Results for scandium-doped crystals: distance to the site's neighbours and gap between filled and empty levels

For 9 scandium-doped crystals, the distance to the site's neighbours and gap between filled and empty levels were calculated with PBE using the unnamed plane-wave code, and the results are collected in the table below.

```
crystal	crystal structure	defect	mean distance to neighbours (Å)	gap between filled and empty levels (eV)
AlN	zinc blende	Sc-doped, cell of 54 atoms	2.046	3.30
Zr3HfO8	Pmm2	Sc-doped, cell of 24 atoms	2.096	0.00
BaZrO3	I4/mcm	Sc-doped, cell of 30 atoms	2.126	0.00
ZrO2	P2_1/c	Sc-doped, cell of 24 atoms	2.198	0.00
GaInN2	R-3m	Sc-doped, cell of 28 atoms	2.283	0.81
Y2O3	P-3m1	Sc-doped, cell of 45 atoms	2.386	4.11
AlBP2	P3m1	Sc-doped, cell of 36 atoms	2.425	0.42
ZrHf2Se4S2	–	Sc-doped, sheet, cell of 27 atoms	2.688	0.00
YPtSb	half-Heusler	Sc-doped, cell of 24 atoms	2.760	0.16
```

For the 4 crystals that contain zirconium, the mean gap between filled and empty levels comes to 0.00 eV. For all other crystals it is 1.76 eV. In this table there is no clear relation between the distance to the site's neighbours and the gap between filled and empty levels.